Here we look at 6 crystals that contain aluminium. The table shows their band gaps. We calculated these values with PBE0@PBE, using GPAW. The crystal structures were relaxed before these calculations. This was done with another method, PBE. Note the mean atomic mass in the table. It depends only on the formula and is not a calculation result.

```
crystal    structure  band gap (eV)  mean atomic mass (u)
AlGa2Sb3        Imm2            1.4                    89
AlGa2As2P       Imm2            2.4                    58
AlInP2           R3m            2.7                    51
GaAlP2           R3m            2.9                    40
La2YAl3O9       Cmmm            5.7                    39
AlPO4            I-4            8.2                    20
```

Let us start with the band gap. AlPO4 has the largest band gap in the table, at 8.2 eV. AlGa2Sb3 has the smallest, at 1.4 eV. Sort the crystals by band gap. Then sort them by mean atomic mass. The second list is exactly the first one reversed. Now split the table into two groups. 3 crystals contain gallium. Their mean band gap is 2.2 eV. The remaining crystals have a mean band gap of 5.5 eV.